**Data brief on crystals that contain oxygen: band gap and effective electron mass**

The table lists 8 crystals that contain oxygen with their band gap and effective electron mass. I calculated all values with mBJ in VASP 6.6.1. Structures had been relaxed with r2SCAN prior to these runs.

```
crystal    structure  band gap (eV)  electron mass (mₑ)
Sc2SiGeO7         Cm          5.766                3.02
YScTaNbO8         P2          4.463                2.70
Ca3Sn2O7        Cmcm          4.018                0.58
Ca2HgB2O6       R-3m          3.200                0.47
TaPb2BiO6       Pmm2          2.385                0.78
LaSc2SbO6        R32          1.645                0.52
Cu2PbO2     I4_1/amd          0.812                0.39
MgHgO2          Pmmn          0.424                0.26
```

Of all entries, Sc2SiGeO7 shows the largest effective electron mass, 3.02 mₑ. At the other end is MgHgO2, with 0.26 mₑ. On the whole, the band gap follows the effective electron mass: a larger effective electron mass mostly comes with a larger band gap. Compare TaPb2BiO6 with Ca3Sn2O7: TaPb2BiO6 has the larger effective electron mass (0.78 mₑ versus 0.58 mₑ), but a band gap (2.385 eV) that is smaller than that of Ca3Sn2O7 (4.018 eV).